Volume per atom and minimum direct gap in a set of crystals of space group P2_13

We calculated the volume per atom and minimum direct gap of 10 crystals of space group P2_13 with r2SCAN, using VASP. The table shows the results. The column for mean atomic mass follows from the formula of each crystal and does not depend on the calculations.

```json
[
  {"crystal": "GaHO2", "mean atomic mass (u)": 25.68, "volume per atom (Å³)": 7.5, "minimum direct gap (eV)": 3.545},
  {"crystal": "CoAsS", "mean atomic mass (u)": 55.30, "volume per atom (Å³)": 14.3, "minimum direct gap (eV)": 1.397},
  {"crystal": "NaBrO3", "mean atomic mass (u)": 30.18, "volume per atom (Å³)": 14.7, "minimum direct gap (eV)": 5.058},
  {"crystal": "HfSO", "mean atomic mass (u)": 75.52, "volume per atom (Å³)": 15.1, "minimum direct gap (eV)": 4.004},
  {"crystal": "SnSO", "mean atomic mass (u)": 55.59, "volume per atom (Å³)": 15.7, "minimum direct gap (eV)": 0.714},
  {"crystal": "WGeO4", "mean atomic mass (u)": 53.41, "volume per atom (Å³)": 16.0, "minimum direct gap (eV)": 3.916},
  {"crystal": "IrSbS", "mean atomic mass (u)": 115.35, "volume per atom (Å³)": 18.7, "minimum direct gap (eV)": 1.861},
  {"crystal": "IrSbSe", "mean atomic mass (u)": 130.98, "volume per atom (Å³)": 20.1, "minimum direct gap (eV)": 1.672},
  {"crystal": "PtSnSe", "mean atomic mass (u)": 130.92, "volume per atom (Å³)": 21.0, "minimum direct gap (eV)": 0.919},
  {"crystal": "IrSbTe", "mean atomic mass (u)": 147.19, "volume per atom (Å³)": 22.3, "minimum direct gap (eV)": 1.338}
]
```

Crystals with a higher mean atomic mass mostly have a larger volume per atom as well. HfSO goes against this tendency: its mean atomic mass is higher than that of WGeO4 (75.52 u against 53.41 u), yet its volume per atom is smaller (15.1 Å³ against 16.0 Å³).